# Calculated distance to the site's neighbours and change in volume per atom for point defects in crystals that contain aluminium

Calculations with GFN1-xTB in tblite 0.8.0 were carried out for 13 point defects in crystals that contain aluminium, and the resulting distance to the site's neighbours and change in volume per atom are tabulated below.

| crystal | crystal structure | defect | mean distance to neighbours (Å) | change in volume (%) |
|---|---|---|---|---|
| Ga3AlAs4 | P3m1 | Hg-doped, cell of 32 atoms | 2.66 | 2.0 |
| AlAs | wurtzite | 12.5% Zn | 2.52 | 1.5 |
| AlGa3O6 | Cm | Si-doped, cell of 30 atoms | 1.66 | 1.4 |
| AlGa4As2P3 | Imm2 | 12.5% Ge | 2.52 | 1.2 |
| Al3Ga5As8 | P3m1 | Ge-doped, cell of 48 atoms | 2.55 | 1.0 |
| AlGaInAs3 | P3m1 | Hg-doped, cell of 24 atoms | 2.62 | 0.9 |
| Al2GaAs3 | Imm2 | 10% Si | 2.35 | 0.6 |
| AlP | wurtzite | Sn-doped, cell of 36 atoms | 2.64 | 0.5 |
| AlGa2As2P | Pm | Mg-doped, cell of 24 atoms | 2.50 | 0.5 |
| Al5As2P3 | R3m | Ga-doped, cell of 30 atoms | 2.48 | 0.4 |
| Al4Ga4SbAs7 | Pm | Zn-doped, cell of 32 atoms | 2.54 | 0.3 |
| Al5Ga3AsP7 | R3m | Zn-doped, cell of 48 atoms | 2.53 | 0.3 |
| Al3Ga3As4P2 | P3m1 | 16.7% Si | 2.36 | −0.2 |

The largest change in volume per atom in the table is found for Hg-doped Ga3AlAs4 (2.0 %), the smallest for Al3Ga3As4P2 with 16.7% Si (−0.2 %). No systematic connection between the change in volume per atom and the distance to the site's neighbours can be made out from the values listed. Averaged over the 6 crystals that contain phosphorus, the change in volume per atom is 0.5 %. Over the other crystals it is 1.1 %.